Listed here are 13 films with (001) faces with their mean nearest-neighbour distance, electron affinity, ionisation energy and surface energy, each obtained from an r2SCAN calculation in the unnamed code.

```json
[
  {"crystal": "RbF(001)", "crystal structure": "rock salt", "film": "14.4 Å", "mean nearest-neighbour distance (Å)": 2.7863, "electron affinity (eV)": 0.352, "ionisation energy (eV)": 6.06, "surface energy (J/m²)": 0.19},
  {"crystal": "CaSO4(001)", "crystal structure": "Cmcm", "film": "10.5 Å", "mean nearest-neighbour distance (Å)": 1.6181, "electron affinity (eV)": 1.130, "ionisation energy (eV)": 7.45, "surface energy (J/m²)": 0.43},
  {"crystal": "CaBr2(001)", "crystal structure": "rutile", "film": "11.0 Å", "mean nearest-neighbour distance (Å)": 2.8222, "electron affinity (eV)": 1.691, "ionisation energy (eV)": 6.63, "surface energy (J/m²)": 0.38},
  {"crystal": "HfO2(001)", "crystal structure": "P2_1/c", "film": "5.2 Å", "mean nearest-neighbour distance (Å)": 1.9767, "electron affinity (eV)": 2.617, "ionisation energy (eV)": 7.41, "surface energy (J/m²)": 1.46},
  {"crystal": "YSc2N3(001)", "crystal structure": "Cmcm", "film": "9.3 Å", "mean nearest-neighbour distance (Å)": 2.1999, "electron affinity (eV)": 2.789, "ionisation energy (eV)": 3.42, "surface energy (J/m²)": 1.13},
  {"crystal": "Al2O3(001)", "crystal structure": "C2/m", "film": "22.0 Å", "mean nearest-neighbour distance (Å)": 1.7715, "electron affinity (eV)": 3.136, "ionisation energy (eV)": 6.85, "surface energy (J/m²)": 1.73},
  {"crystal": "PbS(001)", "crystal structure": "rock salt", "film": "8.9 Å", "mean nearest-neighbour distance (Å)": 2.8783, "electron affinity (eV)": 3.321, "ionisation energy (eV)": 4.61, "surface energy (J/m²)": 0.30},
  {"crystal": "LaAs(001)", "crystal structure": "rock salt", "film": "6.1 Å", "mean nearest-neighbour distance (Å)": 2.9779, "electron affinity (eV)": 3.375, "ionisation energy (eV)": 3.76, "surface energy (J/m²)": 0.62},
  {"crystal": "MgNb2S4(001)", "crystal structure": "Pnnm", "film": "6.7 Å", "mean nearest-neighbour distance (Å)": 2.4149, "electron affinity (eV)": 4.045, "ionisation energy (eV)": 4.19, "surface energy (J/m²)": 1.54},
  {"crystal": "LuGaO3(001)", "crystal structure": "C2/m", "film": "6.0 Å", "mean nearest-neighbour distance (Å)": 1.8846, "electron affinity (eV)": 4.067, "ionisation energy (eV)": 6.62, "surface energy (J/m²)": 1.55},
  {"crystal": "SiO2(001)", "crystal structure": "P4_12_12", "film": "5.3 Å", "mean nearest-neighbour distance (Å)": 1.5617, "electron affinity (eV)": 4.142, "ionisation energy (eV)": 8.23, "surface energy (J/m²)": 2.22},
  {"crystal": "ZnSb(001)", "crystal structure": "Pbca", "film": "12.1 Å", "mean nearest-neighbour distance (Å)": 2.5989, "electron affinity (eV)": 4.204, "ionisation energy (eV)": 4.70, "surface energy (J/m²)": 0.36},
  {"crystal": "TiO2(001)", "crystal structure": "P2_1/c", "film": "5.0 Å", "mean nearest-neighbour distance (Å)": 1.8078, "electron affinity (eV)": 4.576, "ionisation energy (eV)": 7.81, "surface energy (J/m²)": 0.82}
]
```

With some exceptions, the crystals whose mean nearest-neighbour distance is larger show a lower ionisation energy. Against this trend, CaBr2(001) has a larger mean nearest-neighbour distance than YSc2N3(001) (2.8222 Å and 2.1999 Å), but its ionisation energy of 6.63 eV is higher than the 3.42 eV of YSc2N3(001). Although CaBr2(001) and PbS(001) have nearly the same mean nearest-neighbour distance (2.8222 Å and 2.8783 Å), their ionisation energies differ clearly, at 6.63 eV and 4.61 eV.